# Computed change in volume per atom, distance to the site's neighbours and substitution energy for a set of zinc-doped crystals

Each of the 10 zinc-doped crystals in this table has its change in volume per atom, distance to the site's neighbours and substitution energy from a PET-MAD-S 1.6 calculation run in UPET.

```
crystal	crystal structure	defect	change in volume (%)	mean distance to neighbours (Å)	substitution energy (eV)
CaHgBi	half-Heusler	Zn-doped, cell of 24 atoms	-1.003	3.0199	0.10
Mg2AlIn	P2/m	Zn-doped, cell of 32 atoms	-0.231	3.0805	-0.08
TiAl6Pt2	I4/mmm	Zn-doped, cell of 36 atoms	-0.180	2.5635	0.85
Cu3Pd	Cu3Au type	Zn-doped, cell of 32 atoms	-0.137	2.5692	0.09
Ti5Al2C3	R-3m	Zn-doped, cell of 40 atoms	-0.078	2.9828	0.64
GaBAsP	R3m	Zn-doped, −1.2% biaxial strain in the (0001) plane, cell of 28 atoms	0.063	2.2810	0.59
LaAl2Ge2	P-3m1	Zn-doped, cell of 30 atoms	0.162	2.5870	-0.09
ZrCdCu2	Heusler	Zn-doped, cell of 32 atoms	0.451	2.7917	-0.16
ScAl2GaS6	R3	Zn-doped, cell of 30 atoms	0.478	2.4921	2.05
Be5Al4Fe2	C2/m	Zn-doped, cell of 33 atoms	1.850	2.2750	0.75
```

Of all the crystals listed, Zn-doped Mg2AlIn has the largest distance to the site's neighbours (3.0805 Å) and Zn-doped Be5Al4Fe2 the smallest distance to the site's neighbours (2.2750 Å). Crystals with a larger change in volume per atom tend to have a smaller distance to the site's neighbours. One pair that goes against it is Zn-doped ZrCdCu2 and Zn-doped TiAl6Pt2. Although Zn-doped ZrCdCu2 has the larger change in volume per atom, 0.451 % compared with -0.180 %, its distance to the site's neighbours of 2.7917 Å is larger than the 2.5635 Å of Zn-doped TiAl6Pt2.

All defects here carry no charge. Their energies assume that atoms are exchanged with the pure elements.